Each row gives change in volume per atom, maximum gap near the Fermi level and distance to the site's neighbours for one of 15 tin-doped crystals that contain oxygen. The values come from PBEsol calculations in the unnamed plane-wave code.

```
crystal    crystal structure                      defect  change in volume (%)  max. gap near the Fermi level (eV)  mean distance to neighbours (Å)
Ti3PbO7               P2_1/m  Sn-doped, cell of 44 atoms                  -0.4                                1.49                             2.39
Sc2AlInO6                 R3  Sn-doped, cell of 40 atoms                   1.2                                2.64                             2.22
GaBO3                   R-3c  Sn-doped, cell of 40 atoms                   4.2                                2.82                             2.19
ZrO2                  Pca2_1  Sn-doped, cell of 24 atoms                   0.3                                3.60                             2.15
MgGaInO4                 R3m  Sn-doped, cell of 28 atoms                   1.0                                1.78                             2.14
Pb3O4                   Pbam  Sn-doped, cell of 28 atoms                  -1.6                                0.88                             2.12
Sc2GaInO6                 R3  Sn-doped, cell of 40 atoms                   2.3                                2.94                             2.11
LaGaO3                  R-3c  Sn-doped, cell of 40 atoms                   3.4                                3.19                             2.10
CrBO3                   R-3c  Sn-doped, cell of 40 atoms                   3.6                                1.25                             2.07
YScAlInO6                 R3  Sn-doped, cell of 40 atoms                   2.9                                2.90                             2.07
NbGa2SbO8                 Cm  Sn-doped, cell of 48 atoms                   2.3                                1.95                             2.06
MgTa2O6             P4_2/mnm  Sn-doped, cell of 36 atoms                   0.9                                3.14                             2.06
TiAl2O5                 Cmcm  Sn-doped, cell of 48 atoms                   2.5                                3.18                             2.04
CaV2O6                  C2/m  Sn-doped, cell of 27 atoms                   0.5                                2.52                             2.01
Sc2Ge2O7                C2/m  Sn-doped, cell of 33 atoms                   1.9                                3.91                             1.95
```

We find no clear trend of the maximum gap near the Fermi level with the change in volume per atom in this set. For Sn-doped GaBO3 the change in volume per atom is 4.2 %, the largest value here. For Sn-doped Pb3O4 it is -1.6 %, the smallest value.